## Calculated change in volume per atom and distance to the site's neighbours of arsenic-doped crystals that contain selenium

For 14 arsenic-doped crystals that contain selenium, the table lists change in volume per atom and distance to the site's neighbours as calculated at the PBEsol level in VASP.

| crystal | crystal structure | defect | change in volume (%) | mean distance to neighbours (Å) |
|---|---|---|---|---|
| BeSe | wurtzite | As-doped, −3% biaxial strain in the (0001) plane, cell of 36 atoms | 0.38 | 2.1835 |
| Zn4SeS3 | Pmm2 | As-doped, cell of 32 atoms | 0.01 | 2.3872 |
| K2Se3 | Cc | As-doped, cell of 30 atoms | 0.70 | 2.3886 |
| Zn3SeS2 | P3m1 | As-doped, cell of 24 atoms | 1.07 | 2.3900 |
| BaCu2Se2 | I4/mmm | As-doped, cell of 25 atoms | 0.09 | 2.4069 |
| ZnCdSe2 | P3m1 | As-doped, cell of 36 atoms | −0.25 | 2.5114 |
| Pt4TeSe4S3 | P3m1 | As-doped, cell of 36 atoms | −0.79 | 2.5252 |
| Cd2TeSe | P-4m2 | As-doped, −2.4% biaxial strain in the (001) plane, cell of 32 atoms | −0.82 | 2.5718 |
| Cd3TeSe2 | P3m1 | As-doped, cell of 24 atoms | −2.06 | 2.5823 |
| Mg4Se3S | Pm | As-doped, cell of 32 atoms | 1.16 | 2.6082 |
| Mg4Te3Se | P-4m2 | As-doped, cell of 32 atoms | 0.19 | 2.6247 |
| InAgSeS | R3m | As-doped, cell of 28 atoms | 0.57 | 2.7157 |
| NaInSe2 | R-3m | As-doped, cell of 28 atoms | 0.27 | 2.8816 |
| Na2Ag2TeSe | P4mm | As-doped, cell of 24 atoms | −0.08 | 2.9060 |

Sorting by distance to the site's neighbours does not bring the change in volume per atom into any clear order. With distance to the site's neighbours values of 2.5823 Å and 2.6082 Å, As-doped Cd3TeSe2 and As-doped Mg4Se3S are almost equal in this respect, yet their change in volume per atom differs clearly: −2.06 % against 1.16 %. Taking only the 3 crystals that contain cadmium, the mean change in volume per atom is −1.04 %, compared with 0.32 % for all other entries.